**Densities of states near the Fermi level for a set of crystals that contain aluminium**

We report the densities of states near the Fermi level of 16 crystals that contain aluminium, calculated at the WC level with SIESTA 5.4.2. Geometry relaxation had been carried out with r2SCAN before these calculations. The formula alone determines the mean atomic mass listed in the table.

```
crystal      structure  DOS within 0.2 eV of the Fermi level (states/eV per atom)  mean atomic mass (u)
AlGa3Bi2As2       Cmm2                                                       0.04                100.49
Al3NiPt           P3m1                                                       0.21                 66.94
TiAl6W            C2/m                                                       0.24                 49.20
TiAl6Mo           C2/m                                                       0.25                 38.21
NbAl2W5          P-4m2                                                       0.30                133.26
Ti2AlC             R3m                                                       0.36                 33.68
ZnAl6Hg         P4/mmm                                                       0.36                 53.48
AlIn2RuO6          R-3                                                       0.40                 45.37
AlGaNi2        Heusler                                                       0.42                 53.52
Al2W5Mo          P-4m2                                                       0.43                133.64
V2Zn5Al           C222                                                       0.53                 56.97
TiAl3Ni2         P-3m1                                                       0.54                 41.03
Al3CoNi2         P-3m1                                                       0.65                 42.88
Sc3AlCu2        P4/mmm                                                       0.68                 48.16
Y6Al2O           Fm-3m                                                       0.81                 67.04
Al2Mo3          P4/mbm                                                       0.84                 68.36
```

Among all entries, Al2Mo3 has the highest density of states near the Fermi level at 0.84 states/eV per atom, while AlGa3Bi2As2 has the lowest at 0.04 states/eV per atom. No clear relation between density of states near the Fermi level and mean atomic mass is apparent in this table.